### Table of effective electron mass and band gap for crystals of four elements

For this table I ran VASP 6.6.1 with r2SCAN on 6 crystals of four elements and took their effective electron mass and band gap from the output. The crystal structures I started from were relaxed with PBEsol. The mean atomic mass I list is simply worked out from the formula of each crystal. These results don't show which of the crystals can be made. Some of them exist only on paper.

| crystal | structure | electron mass (mₑ) | band gap (eV) | mean atomic mass (u) |
|---|---|---|---|---|
| SiGeSn2O8 | Pmmm | 0.249 | 1.768 | 38.8 |
| Zr2HfGeO8 | P-4m2 | 0.377 | 1.539 | 46.8 |
| ZrHfSn2O8 | I-4 | 0.448 | 3.785 | 52.9 |
| Rb2KScF6 | Fm-3m | 0.527 | 7.465 | 36.9 |
| BaTi2PbO6 | Amm2 | 0.803 | 2.642 | 53.6 |
| La2AlGaO6 | R-3 | 1.351 | 4.912 | 47.1 |

There is a loose tendency for crystals with a larger effective electron mass to have a larger band gap too. I'd point out Zr2HfGeO8 and SiGeSn2O8 as a counterexample. Zr2HfGeO8 has an effective electron mass of 0.377 mₑ and SiGeSn2O8 one of 0.249 mₑ, while their band gaps are 1.539 eV and 1.768 eV, so the band gap of Zr2HfGeO8 is smaller.